### Crystals that contain fluorine: band gaps

The table lists the band gaps of 9 crystals that contain fluorine, calculated with HSE06 in VASP. Relaxation of the structures was done earlier with rev-vdW-DF2, not with the method used here. The mean atomic mass follows from the formula alone and was not calculated.

| crystal | structure | mean atomic mass (u) | band gap (eV) |
|---|---|---|---|
| CuSn2SbF8 | P4mm | 47.9 | 3.70 |
| AgBiNF | P3m1 | 87.5 | 1.85 |
| CuBiNF | P3m1 | 76.4 | 1.06 |
| BePbF4 | Pnma | 48.7 | 6.69 |
| GeF2 | Pnma | 36.9 | 5.33 |
| LiBiNF | P3m1 | 62.2 | 2.40 |
| SrBeF4 | Pmmn | 28.8 | 9.52 |
| GeF2 | P2_12_12_1 | 36.9 | 5.23 |
| AuBiNF | P3m1 | 109.7 | 1.32 |

In most cases, a crystal with a larger band gap has a lower mean atomic mass. One exception is BePbF4 compared with GeF2 (P2_12_12_1): a larger band gap (6.69 eV against 5.23 eV), but a higher mean atomic mass (48.7 u against 36.9 u). SrBeF4 has the largest band gap in the table, 9.52 eV, and CuBiNF the smallest band gap, 1.06 eV. Averaged over the 4 crystals that contain bismuth, the band gap is 1.66 eV. For the others it is 6.09 eV.